For 19 crystals of space group R3m that contain arsenic, the volume per atom and density were calculated with LDA using Quantum ESPRESSO and are given below. The mean atomic mass is not a calculated result but follows directly from the formula.

| crystal | mean atomic mass (u) | volume per atom (Å³) | density (g/cm³) |
|---|---|---|---|
| GePbAsP | 96.4 | 27.9 | 5.733 |
| GaIn3As3P | 83.7 | 25.4 | 5.475 |
| In4AsP3 | 78.4 | 25.3 | 5.138 |
| Al2SbAs | 62.7 | 25.3 | 4.110 |
| NaYAsBr | 66.7 | 25.3 | 4.373 |
| AlGaSbAs | 73.3 | 25.0 | 4.870 |
| Ga2SbAs | 84.0 | 24.8 | 5.618 |
| AlInAs2 | 72.9 | 24.8 | 4.887 |
| GaInAs2 | 83.6 | 24.7 | 5.614 |
| Al3InAs4 | 61.9 | 23.5 | 4.372 |
| Al4SbAs2P | 51.3 | 23.2 | 3.676 |
| GaAlAs2 | 61.6 | 22.7 | 4.511 |
| GaAl3As4 | 56.3 | 22.3 | 4.190 |
| Al3GaAs3P | 50.8 | 21.7 | 3.891 |
| Al2AsP | 40.0 | 21.2 | 3.134 |
| Ga4AsP3 | 55.8 | 20.2 | 4.594 |
| Al3BAs4 | 48.9 | 20.1 | 4.034 |
| GaInAsN | 68.4 | 18.2 | 6.252 |
| AlB3As2P2 | 33.9 | 14.4 | 3.920 |

As a tendency, the mean atomic mass is higher for the crystals with a higher density. Ga4AsP3 does not follow this tendency: its density is higher than that of Al2SbAs (4.594 g/cm³ compared with 4.110 g/cm³), yet its mean atomic mass is lower (55.8 u compared with 62.7 u).

Although its atoms are heavier, Al2SbAs is less dense than Ga4AsP3 because they take up more room, with a volume per atom of 25.3 Å³ against 20.2 Å³. The 11 crystals that contain aluminium have a mean density of 4.145 g/cm³. For the others, the mean is 5.350 g/cm³.